# Calculated elastic constant C11 and lattice parameter a of crystals with the rock-salt structure

Calculated elastic constant C11 and lattice parameter a are given for 13 crystals with the rock-salt structure, using PBE as implemented in GPAW.

| crystal | C11 (GPa) | a (Å) |
|---|---|---|
| SrTe | 75.07 | 6.72 |
| SnSb | 119.42 | 6.18 |
| RbF | 50.10 | 5.74 |
| CdSe | 103.56 | 5.73 |
| CaS | 123.49 | 5.72 |
| GeSe | 160.86 | 5.65 |
| CdS | 119.45 | 5.49 |
| ZrSi | 269.58 | 5.40 |
| TiP | 326.73 | 4.99 |
| HgO | 118.97 | 4.93 |
| YN | 317.01 | 4.90 |
| MgO | 272.37 | 4.25 |
| CrN | 377.75 | 4.15 |

In general, lattice parameter a falls as elastic constant C11 rises in this set. For GeSe and HgO, the trend is reversed: 160.86 GPa against 118.97 GPa in elastic constant C11, but 5.65 Å against 4.93 Å in lattice parameter a, so the lattice parameter a of GeSe is larger. Across the set, elastic constant C11 spans 50.10 GPa (RbF) to 377.75 GPa (CrN).